# Table of formation energy, Fermi velocity and mean nearest-neighbour distance for crystals of three elements

The table below lists the formation energy, Fermi velocity and mean nearest-neighbour distance of 7 crystals of three elements. I calculated all values with PBE in VASP 6.6.1.

\begin{tabular}{lrrrr}
\hline
crystal & structure & formation energy (eV/atom) & mean Fermi velocity (×10⁵ m/s) & mean nearest-neighbour distance (Å) \\
\hline
TiTaNb2 & P4mm & 0.04 & 3.871 & 2.843 \\
ZnNiSn2 & P-3m1 & -0.14 & 8.425 & 2.600 \\
CdPtAs2 & R3m & 0.04 & 5.889 & 2.466 \\
TiNbB2 & P4/mmm & -0.50 & 6.660 & 2.283 \\
Mo2PN & P-6m2 & -0.39 & 3.908 & 2.281 \\
TaMnN2 & P-6m2 & -0.55 & 2.094 & 2.157 \\
TiMoN2 & P4/mmm & -0.91 & 5.236 & 2.143 \\
\hline
\end{tabular}

I find the largest mean nearest-neighbour distance for TiTaNb2, 2.843 Å, and the smallest for TiMoN2, 2.143 Å. A higher formation energy usually goes with a larger mean nearest-neighbour distance here. Compare CdPtAs2 with ZnNiSn2. Although CdPtAs2 has the higher formation energy, 0.04 eV/atom against −0.14 eV/atom, its mean nearest-neighbour distance of 2.466 Å is smaller than that of ZnNiSn2, 2.600 Å.